Crystals of space group I-42m: density and band gap

The density and band gap of 7 crystals of space group I-42m were calculated with r2SCAN+D3(BJ) in the unnamed plane-wave code, and the results are collected in the following table.

| crystal | density (g/cm³) | band gap (eV) |
|---|---|---|
| LaAl2BiO6 | 7.722 | 3.1 |
| Zn2AlCuS4 | 3.886 | 2.3 |
| Zn2GaCuS4 | 4.336 | 1.8 |
| SiGe3S8 | 3.183 | 1.5 |
| Ga4GeSb2Te | 5.502 | 0.6 |
| Zn2AlAgS4 | 4.075 | 2.5 |
| Zn2InCuS4 | 4.527 | 1.3 |

No clear relation between band gap and density is apparent in this table. Averaged over the 4 crystals that contain zinc, the density is 4.206 g/cm³. For the remaining crystals the mean is 5.469 g/cm³.

Among these crystals, LaAl2BiO6 has the highest density (7.722 g/cm³) and SiGe3S8 the lowest density (3.183 g/cm³). Replacing one element successively by those below it in its group raises the density at each step (Zn2AlCuS4 3.886 g/cm³, Zn2GaCuS4 4.336 g/cm³, Zn2InCuS4 4.527 g/cm³).